### Results for films that contain tellurium: electron affinity and ionisation energy

We calculate the electron affinity and ionisation energy of 11 films that contain tellurium with LDA, using GPAW 26.7.0, and collect the results in the table below. We first relax all structures with PBEsol and then run the calculations on them.

```
crystal	crystal structure	film	electron affinity (eV)	ionisation energy (eV)
GaAgTe2(110)	I-42d	4.5 Å	4.02	5.8
LiBiTeSe(100)	Pmn2_1	4.5 Å	3.90	5.1
Hg5Te3S2(110)	–	12 Å, S at the surface	5.36	5.4
MgCdTe2(11-20)	P3m1	6.9 Å	3.72	5.8
In4Te3O3(010)	Cm	8.3 Å	4.80	5.5
TlBiTeSe(11-20)	R3m	8.7 Å	4.05	4.8
TeSe2(10-11)	–	10 Å, Se at the surface	4.95	5.1
MgZn2CdTe4(010)	Cm	8.8 Å	3.78	5.6
BaTe(110)	–	10 Å, Ba at the surface	2.79	4.2
ZnBeTeS(010)	Cm	3.9 Å	2.85	6.0
RhAsTe(001)	P2_13	12.3 Å	4.92	5.0
```

The ionisation energy is highest for ZnBeTeS(010), at 6.0 eV, and lowest for BaTe(110), at 4.2 eV. We find no clear connection between the ionisation energy and the electron affinity here.